**Films with (11-20) faces: calculated ionisation energy, surface energy, electron affinity and band gap**

Listed below are the calculated ionisation energy, surface energy, electron affinity and band gap of 8 films with (11-20) faces. The calculations were done with PBE in GPAW.

```
crystal,crystal structure,film,ionisation energy (eV),surface energy (J/m²),electron affinity (eV),band gap (eV)
Sr2ClF3(11-20),R3m,8.3 Å,6.400,0.42,1.42,4.983
KBrO3(11-20),R3m,12.1 Å,6.567,0.12,2.37,4.195
MgTe(11-20),wurtzite,6.9 Å,5.777,0.31,3.12,2.659
LaAuO2(11-20),R-3m,7.8 Å,4.360,0.62,1.87,2.494
CaZn2Sb2(11-20),P-3m1,4.5 Å,4.638,0.39,3.35,1.288
In2TeC(11-20),R3m,4.0 Å,5.011,0.37,3.96,1.049
GeSnTeSe(11-20),R3m,6.4 Å,4.729,0.31,4.18,0.550
Y3C2I(11-20),P-3m1,7.5 Å,2.883,1.13,2.39,0.496
```

In most cases, a larger electron affinity goes together with a smaller band gap. CaZn2Sb2(11-20) is an exception to this trend: its electron affinity is larger than that of Y3C2I(11-20) (3.35 eV against 2.39 eV), yet its band gap is larger (1.288 eV against 0.496 eV). The electron affinity is largest for GeSnTeSe(11-20) (4.18 eV) and smallest for Sr2ClF3(11-20) (1.42 eV). Although the electron affinity of KBrO3(11-20) (2.37 eV) is close to that of Y3C2I(11-20) (2.39 eV), the two differ clearly in band gap, with 4.195 eV and 0.496 eV. If the table is split into the 3 crystals that contain tellurium and the others, the mean electron affinity is 3.75 eV for the first group and 2.28 eV for the second.